## Density, volume per atom and band gap of crystals of space group P-4m2 that contain sulfur

The table below gives the calculated density, volume per atom and band gap of 9 crystals of space group P-4m2 that contain sulfur, obtained with r2SCAN in VASP 6.6.1.

| crystal | density (g/cm³) | volume per atom (Å³) | band gap (eV) |
|---|---|---|---|
| ZnPbS2 | 5.288 | 26.434 | 0.9 |
| ZrTi3S8 | 3.193 | 21.293 | 0.0 |
| Pb2SeS | 5.746 | 37.959 | 0.6 |
| Zn2SO | 4.846 | 15.319 | 1.0 |
| TiSnS4 | 3.736 | 21.838 | 0.6 |
| CdPbS2 | 5.263 | 30.270 | 1.4 |
| MgCdS2 | 3.481 | 23.952 | 2.6 |
| Hg2TeS | 7.585 | 30.694 | 0.0 |
| CdSnS2 | 4.156 | 29.492 | 0.9 |

The 3 crystals that contain cadmium have a mean band gap of 1.6 eV, against 0.5 eV for the rest. In this table there is no clear relation between density and band gap.